# Calculated longitudinal speed of sound, volume per atom and transverse speed of sound of crystals of space group P-3m1 that contain molybdenum

Below are calculated values for 15 crystals of space group P-3m1 that contain molybdenum. The table gives the longitudinal speed of sound, volume per atom and transverse speed of sound, computed with PET-OMat-S in UPET.

```
crystal,longitudinal speed of sound (km/s),volume per atom (Å³),transverse speed of sound (km/s)
Ta2Nb3Mo,4.36,17.82,1.5
TaNb3Mo2,4.80,17.35,1.7
Ta2Mo,4.44,17.37,2.0
NbMo2,5.93,16.52,2.9
TiMoSe2,5.48,16.93,3.0
Ti3MoSi2,6.63,14.87,3.3
Zr2MoN3,6.88,11.43,3.4
Ta2MoC3,6.58,10.96,3.7
TaMoC2,6.81,11.12,3.9
NiMoP2,6.97,13.54,3.9
WMoN2,7.16,10.12,4.2
Cr4WMo3N8,7.64,9.28,4.6
CrMoN2,8.06,9.25,4.8
VMo3N4,8.69,9.76,5.0
Mg2CrMoN4,9.10,9.27,5.6
```

The volume per atom and the transverse speed of sound tend to move in opposite directions. A larger volume per atom usually comes with a lower transverse speed of sound. NiMoP2 and Ta2MoC3 go against this. NiMoP2 has a larger volume per atom (13.54 Å³ against 10.96 Å³), yet its transverse speed of sound is higher (3.9 km/s against 3.7 km/s).

Of the crystals in the table, 6 contain nitrogen. They average 9.85 Å³ in volume per atom. The remaining crystals average 15.16 Å³. Ta2Nb3Mo has the largest volume per atom in the table, 17.82 Å³. CrMoN2 has the smallest, 9.25 Å³.